For 8 crystals that contain selenium, band gaps were calculated with rev-vdW-DF2, using Quantum ESPRESSO. The results are tabulated below. Atomic masses were taken from the formulas. They are not calculation output.

| crystal | mean atomic mass (u) | band gap (eV) |
|---|---|---|
| ZrHfSn2Se4S4 (P3m1) | 79 | 0.458 |
| NbMo2Te4Se2 (P3m1) | 106 | 0.000 |
| MgSnSeS (P-6m2) | 64 | 0.510 |
| Ti2TaMoSe8 (Pmm2) | 84 | 0.000 |
| MoPbSe4 (P3m1) | 103 | 0.000 |
| TiPd4Te6Se4 (P3m1) | 104 | 0.000 |
| Zr3Se2S4 (P3m1) | 62 | 0.415 |
| Mo2SeS3 (Cm) | 61 | 0.801 |

Crystals with a higher mean atomic mass mostly have a smaller band gap. ZrHfSn2Se4S4 and Zr3Se2S4 go against this tendency. ZrHfSn2Se4S4 has the higher mean atomic mass (79 u against 62 u), yet its band gap is larger: 0.458 eV against 0.415 eV.

For the 4 crystals that contain sulfur, the mean band gap comes to 0.546 eV. The other crystals give 0.000 eV. Similar mean atomic mass does not mean similar band gap. Zr3Se2S4: 62 u, 0.415 eV. Mo2SeS3: 61 u, 0.801 eV.